Calculated Drude plasma energy, electron–phonon coupling constant and c-axis phonon-limited resistivity at 300 K for crystals of space group P4/mmm

Below you'll find the Drude plasma energy, electron–phonon coupling constant and c-axis phonon-limited resistivity at 300 K of 10 crystals of space group P4/mmm. Everything was calculated in the unnamed plane-wave code at the PBEsol level. The mean atomic mass is fixed by the formula alone and isn't an output of the calculations.

```
crystal,mean atomic mass (u),Drude plasma energy (eV),electron–phonon coupling λ,c-axis phonon-limited resistivity at 300 K (μΩ cm)
AlCuPt2,120,4.10,0.2,9.76
TiAl2Ni,40,4.31,0.2,15.08
In2Ir,141,5.15,0.2,8.57
HfTiSi2,71,2.32,0.3,53.21
In4CuAu,120,7.40,0.3,6.93
PdPt,151,7.81,0.4,8.11
In2Ag,113,7.35,0.5,10.65
Lu2Y2O,109,3.54,0.6,55.88
ZrNbC2,52,5.92,0.6,16.43
La2Y2O,94,4.20,1.1,104.03
```

Crystals with a higher c-axis phonon-limited resistivity at 300 K mostly have a lower mean atomic mass. It doesn't hold for Lu2Y2O compared with TiAl2Ni. Its c-axis phonon-limited resistivity at 300 K is higher (55.88 μΩ cm against 15.08 μΩ cm), yet its mean atomic mass, at 109 u, is higher than that of TiAl2Ni, at 40 u. Of the crystals listed, 3 contain indium. Their c-axis phonon-limited resistivity at 300 K averages 8.72 μΩ cm, against 37.50 μΩ cm for the remaining ones.